## Crystals of space group Cmmm that contain oxygen: minimum optical phonon frequency and volume per atom

None of the numbers in this table were measured. They are the minimum optical phonon frequency and volume per atom of 12 crystals of space group Cmmm that contain oxygen, computed with SevenNet-0 in SevenNet 0.13.0.

```
crystal     min. optical phonon at Γ (cm⁻¹)  volume per atom (Å³)
NbAsO4                              -315.80                 12.41
BaTi3Pb2O9                          -194.02                 12.72
ZrTi2Pb3O9                          -196.67                 13.41
Ba3ZrSn2O9                            77.06                 14.93
Ca2Br2O                              -46.80                 23.58
MgNb2O6                             -118.75                 11.95
TiCO4                              -1072.39                  8.39
NbSnO4                               107.47                 12.47
VBO4                                -618.30                  8.45
LuNbO4                              -105.62                 13.13
Sr3HfSn2O9                          -111.24                 14.02
Sr2Cl2O                              -55.10                 24.50
```

The minimum optical phonon frequency ranges from -1072.39 cm⁻¹ for TiCO4 up to 107.47 cm⁻¹ for NbSnO4. Crystals with a higher minimum optical phonon frequency tend to have a larger volume per atom as well.

The tendency does not hold everywhere. Compared with Sr3HfSn2O9, NbSnO4 has a higher minimum optical phonon frequency (107.47 cm⁻¹ against -111.24 cm⁻¹) but a smaller volume per atom (12.47 Å³ against 14.02 Å³). If we separate the 3 crystals that contain titanium from the rest, the mean minimum optical phonon frequency comes to -487.69 cm⁻¹ for that group and -131.90 cm⁻¹ for the others. A negative entry among the phonon frequencies should not be read as a real vibration. It is the usual way of writing an imaginary frequency, which tells us that this arrangement of atoms is not stable.